Collected below are the minimum optical phonon frequency, maximum zone-centre phonon frequency without LO shift and bulk modulus of 9 crystals of three elements, obtained from HISS calculations carried out with the unnamed code.

| crystal | min. optical phonon at Γ (cm⁻¹) | max. phonon at Γ, no LO shift (cm⁻¹) | bulk modulus (GPa) |
|---|---|---|---|
| TiAlAg2 (P4/mmm) | 83 | 236.6 | 97.6 |
| Ti3SbO2 (P-3m1) | 37 | 476.2 | 182.6 |
| V6GeSn (Pm-3) | 124 | 323.5 | 206.9 |
| Ti2VC3 (Immm) | 233 | 743.8 | 316.8 |
| TiAlPt2 (P4/mmm) | 83 | 380.2 | 219.4 |
| TaNbW2 (Heusler) | 160 | 240.8 | 270.9 |
| Al2CuIr (Heusler) | 122 | 323.3 | 189.2 |
| HfTi2C3 (Immm) | 211 | 719.3 | 273.3 |
| V6SnSb (Pm-3) | 102 | 287.0 | 204.6 |

- The highest bulk modulus in the table, 316.8 GPa, belongs to Ti2VC3, whereas TiAlAg2 has the lowest, 97.6 GPa.
- Where the bulk modulus is higher, the minimum optical phonon frequency is usually higher too.
- A comparison of TiAlPt2 with Al2CuIr runs the other way. With 219.4 GPa against 189.2 GPa, the bulk modulus of TiAlPt2 is higher, while its minimum optical phonon frequency, 83 cm⁻¹ against 122 cm⁻¹, is lower.